### Calculated formation energy, mean nearest-neighbour distance and maximum zone-centre phonon frequency without LO shift of crystals of space group Cmmm

Calculated values of formation energy, mean nearest-neighbour distance and maximum zone-centre phonon frequency without LO shift are reported here for 8 crystals of space group Cmmm. All calculations used MACE-MPA-0 as implemented in MACE.

| crystal | formation energy (eV/atom) | mean nearest-neighbour distance (Å) | max. phonon at Γ, no LO shift (cm⁻¹) |
|---|---|---|---|
| Cu5Pt | −0.0891 | 2.584 | 220 |
| Al4CoPtRh2 | −0.9282 | 2.550 | 356 |
| ScTi3O4 | −2.6256 | 2.167 | 410 |
| Ni5Si3 | −0.4911 | 2.357 | 420 |
| IrSO | −0.4373 | 2.146 | 556 |
| NbAsO4 | −1.9552 | 2.042 | 585 |
| TiRuPb4O8 | −1.5857 | 2.136 | 709 |
| Hf2SiGeO8 | −2.8881 | 1.878 | 802 |

Cu5Pt has the largest mean nearest-neighbour distance, at 2.584 Å. Hf2SiGeO8 has the smallest, at 1.878 Å. Mean nearest-neighbour distance and maximum zone-centre phonon frequency without LO shift tend to move in opposite directions here. Crystals with a larger mean nearest-neighbour distance mostly show a lower maximum zone-centre phonon frequency without LO shift. Compared with ScTi3O4, Ni5Si3 has a larger mean nearest-neighbour distance (2.357 Å against 2.167 Å) but a higher maximum zone-centre phonon frequency without LO shift (420 cm⁻¹ against 410 cm⁻¹), contrary to the tendency.